The 10 crystals that contain calcium in the table below are compared by their density and mean nearest-neighbour distance, which were computed with ABINIT at the PBEsol level. The column for mean atomic mass follows from the formula alone and is therefore not a calculated result.

| crystal | structure | density (g/cm³) | mean atomic mass (u) | mean nearest-neighbour distance (Å) |
|---|---|---|---|---|
| CaPbBi2 | P4/mmm | 9.4 | 166.31 | 3.43 |
| CaTe | zinc blende | 3.2 | 83.84 | 3.03 |
| Sr5CaBi2N2 | I4/mmm | 5.7 | 92.42 | 2.74 |
| Ca3SbN | Pm-3m | 3.8 | 51.20 | 2.60 |
| SrCaH4 | P4/nmm | 2.5 | 21.96 | 2.40 |
| CaH2 | fluorite | 1.8 | 14.03 | 2.32 |
| Ca2SnO4 | Imma | 4.3 | 37.55 | 2.13 |
| SrCaTi2O6 | I-42m | 4.7 | 31.94 | 2.06 |
| CaTaNbO6 | F-43m | 5.6 | 45.55 | 2.05 |
| BaCaWMoO8 | I-4 | 5.5 | 48.77 | 1.91 |

In most cases, the crystals with a higher mean atomic mass are also the ones whose density is higher, so the two properties tend to rise together. One exception can be seen when comparing CaTe with SrCaTi2O6. Although CaTe has the higher mean atomic mass (83.84 u against 31.94 u), its density of 3.2 g/cm³ is lower than that of SrCaTi2O6, which is 4.7 g/cm³. Density is the mean atomic mass divided by the volume per atom, so heavier atoms can be offset by a larger volume. This is what happens for CaTe: its volume per atom is 42.994 Å³, compared with 11.378 Å³ for SrCaTi2O6, which makes it the less dense of the two even though its atoms are heavier.